## Overview of the calculated minimum direct gap, density and volume per atom of crystals of space group R3m

Calculations with r2SCAN in VASP were carried out for 9 crystals of space group R3m. The resulting minimum direct gap, density and volume per atom are summarized in the table.

| crystal | minimum direct gap (eV) | density (g/cm³) | volume per atom (Å³) |
|---|---|---|---|
| YScIn2N4 | 1.82 | 6.774 | 12.854 |
| Sc2Al2In3N7 | 2.51 | 6.279 | 11.077 |
| Zn4HgTe5 | 0.86 | 6.115 | 29.875 |
| Cd5Te4S | 0.72 | 5.529 | 33.175 |
| Cd4HgS5 | 0.93 | 5.259 | 25.594 |
| MgSn7O8 | 0.60 | 5.131 | 19.887 |
| Zn6PbS7 | 1.29 | 4.610 | 21.199 |
| Al2B3As5 | 0.84 | 4.445 | 17.223 |
| ScB4N5 | 2.45 | 3.630 | 7.239 |

The density is highest for YScIn2N4 (6.774 g/cm³) and lowest for ScB4N5 (3.630 g/cm³). Within this set, the minimum direct gap cannot be inferred from the density, as no clear trend connects the two.